Films with (11-20) faces that contain antimony: electron affinity, minimum direct gap, ionisation energy and surface energy

Calculations with PBE, carried out in the unnamed plane-wave code, yielded the electron affinity, minimum direct gap, ionisation energy and surface energy of the 7 films with (11-20) faces that contain antimony shown in the table.

| crystal | crystal structure | film | electron affinity (eV) | minimum direct gap (eV) | ionisation energy (eV) | surface energy (J/m²) |
|---|---|---|---|---|---|---|
| Li2TaSbO6(11-20) | R-3 | 7.8 Å | 5.0 | 2.1 | 7.2 | 1.29 |
| Ga4SbAsP2(11-20) | R3m | 10.2 Å | 4.1 | 0.8 | 4.8 | 0.50 |
| Ga2InSbAs2(11-20) | P3m1 | 10.7 Å | 4.1 | 0.7 | 4.8 | 0.43 |
| AlGa2In2Sb5(11-20) | R3m | 6.8 Å | 4.5 | 0.5 | 4.7 | 0.41 |
| Ga3InSb4(11-20) | R3m | 8.9 Å | 4.0 | 0.8 | 4.6 | 0.37 |
| GaInSb2(11-20) | P3m1 | 6.8 Å | 4.3 | 1.0 | 4.9 | 0.33 |
| ZnSiSb2(11-20) | R3m | 4.3 Å | 4.4 | 0.7 | 5.0 | 0.33 |

Within this set, the surface energy gives no clear indication of the minimum direct gap. A mean surface energy of 0.39 J/m² is found for the 4 crystals that contain indium. The others average 0.71 J/m².